# Heat capacity at 300 K, c-axis thermal expansion coefficient at 300 K and Fermi velocity for a set of crystals of space group R-3m

The following table summarises the heat capacity at 300 K, c-axis thermal expansion coefficient at 300 K and Fermi velocity of 11 crystals of space group R-3m, each calculated with PBEsol as implemented in Quantum ESPRESSO.

```
crystal  isobaric heat capacity at 300 K (J/(K·mol of atoms))  c-axis thermal expansion coefficient at 300 K (×10⁻⁶/K)  mean Fermi velocity (×10⁵ m/s)
Al2SbP                                                   24.0                                                       18                            8.75
CaGe2                                                    24.1                                                       16                            4.52
CaSi2                                                    22.3                                                       13                            4.10
CdGeN2                                                   20.6                                                       12                            2.67
Al2AsP                                                   23.7                                                       10                            7.24
Al2PN                                                    21.7                                                        8                            8.21
AlNi                                                     23.0                                                        8                            6.38
Zr2CO                                                    20.3                                                        7                            6.85
Zr2CN                                                    19.5                                                        6                            8.17
TiTaC2                                                   18.0                                                        6                            6.83
ZrTaC2                                                   18.8                                                        5                            7.29
```

- Among the crystals in the table, CaGe2 has the highest heat capacity at 300 K (24.1 J/(K·mol of atoms)) and TiTaC2 has the lowest heat capacity at 300 K (18.0 J/(K·mol of atoms)).
- In most cases, a larger c-axis thermal expansion coefficient at 300 K goes together with a higher heat capacity at 300 K.
- A comparison of CdGeN2 with AlNi runs against this tendency: CdGeN2 has a larger c-axis thermal expansion coefficient at 300 K (12 ×10⁻⁶/K against 8 ×10⁻⁶/K), and yet its heat capacity at 300 K, 20.6 J/(K·mol of atoms), is lower than the 23.0 J/(K·mol of atoms) of AlNi.